**Table of minimum direct gaps for crystals of space group P3m1**

Calculations with MS2 in GPAW gave the minimum direct gaps of 11 crystals of space group P3m1, which are listed in the table. All crystal structures came from an earlier relaxation with r2SCAN. Unlike the other columns, the mean atomic mass came directly from the formula of each crystal.

```json
[
  {"crystal": "Al5BN6", "minimum direct gap (eV)": 4.62, "mean atomic mass (u)": 19},
  {"crystal": "Al5GaN6", "minimum direct gap (eV)": 3.76, "mean atomic mass (u)": 24},
  {"crystal": "AlGaBN3", "minimum direct gap (eV)": 3.61, "mean atomic mass (u)": 25},
  {"crystal": "YAlBN3", "minimum direct gap (eV)": 2.20, "mean atomic mass (u)": 28},
  {"crystal": "HfSiC2", "minimum direct gap (eV)": 1.50, "mean atomic mass (u)": 58},
  {"crystal": "AlGa4InP6", "minimum direct gap (eV)": 1.48, "mean atomic mass (u)": 51},
  {"crystal": "AlInAsP", "minimum direct gap (eV)": 1.17, "mean atomic mass (u)": 62},
  {"crystal": "AlGa4InN6", "minimum direct gap (eV)": 0.95, "mean atomic mass (u)": 42},
  {"crystal": "Al2InBP4", "minimum direct gap (eV)": 0.64, "mean atomic mass (u)": 38},
  {"crystal": "MgHgSe2", "minimum direct gap (eV)": 0.61, "mean atomic mass (u)": 96},
  {"crystal": "AlGa4InAs6", "minimum direct gap (eV)": 0.47, "mean atomic mass (u)": 73}
]
```

- A higher mean atomic mass tended to go with a smaller minimum direct gap in this table.
- An example that did not follow was HfSiC2 against Al2InBP4. The mean atomic mass was 58 u for HfSiC2 and 38 u for Al2InBP4, yet the minimum direct gap of HfSiC2 (1.50 eV) was larger than that of Al2InBP4 (0.64 eV).
- Of the crystals in the table, 5 contain nitrogen. Their mean minimum direct gap was 3.03 eV, against 0.98 eV for the others.
- Along AlGa4InN6 0.95 eV, AlGa4InP6 1.48 eV, AlGa4InAs6 0.47 eV, one element moved down its group while the others stayed the same, and the minimum direct gap did not move steadily either way.